**Films with (11-20) faces that contain carbon: electron affinity, ionisation energy and band gap**

What follows is a table of 11 films with (11-20) faces that contain carbon. The electron affinity, ionisation energy and band gap in it were calculated at the PBEsol level with Quantum ESPRESSO.

| crystal | crystal structure | film | electron affinity (eV) | ionisation energy (eV) | band gap (eV) |
|---|---|---|---|---|---|
| AlInTeC(11-20) | R3m | 3.9 Å | 3.739 | 5.1 | 1.385 |
| Si2GeC(11-20) | R3m | 3.5 Å | 4.194 | 5.0 | 0.851 |
| ZnSiCS(11-20) | R3m | 9.9 Å | 4.007 | 5.0 | 1.017 |
| VAlC2(11-20) | P6_3mc | 8.2 Å | 4.127 | 4.6 | 0.427 |
| GeSnPbC(11-20) | P3m1 | 8.1 Å | 4.138 | 4.5 | 0.385 |
| NbSi3C4(11-20) | P3m1 | 6.3 Å | 4.231 | 4.5 | 0.292 |
| Ga4C3(11-20) | R-3m | 6.7 Å | 3.421 | 4.2 | 0.803 |
| NbSiC2(11-20) | P6_3mc | 6.4 Å | 3.699 | 4.2 | 0.490 |
| HfSiC2(11-20) | R3m | 8.2 Å | 3.093 | 3.8 | 0.747 |
| VTl2CS(11-20) | P-6m2 | 3.5 Å | 3.299 | 3.6 | 0.309 |
| Y4SeC2S(11-20) | – | 7 Å, S at the surface | 2.469 | 3.2 | 0.752 |

There is a general tendency for the electron affinity to be larger when the ionisation energy is higher, but it is a tendency, not a strict rule. AlInTeC(11-20) and NbSi3C4(11-20) go against the trend. The ionisation energy is higher for AlInTeC(11-20) (5.1 eV versus 4.5 eV), but the electron affinity of AlInTeC(11-20) (3.739 eV) is smaller than that of NbSi3C4(11-20) (4.231 eV). The mean ionisation energy is 3.9 eV for the 3 crystals that contain sulfur and 4.5 eV for all the others.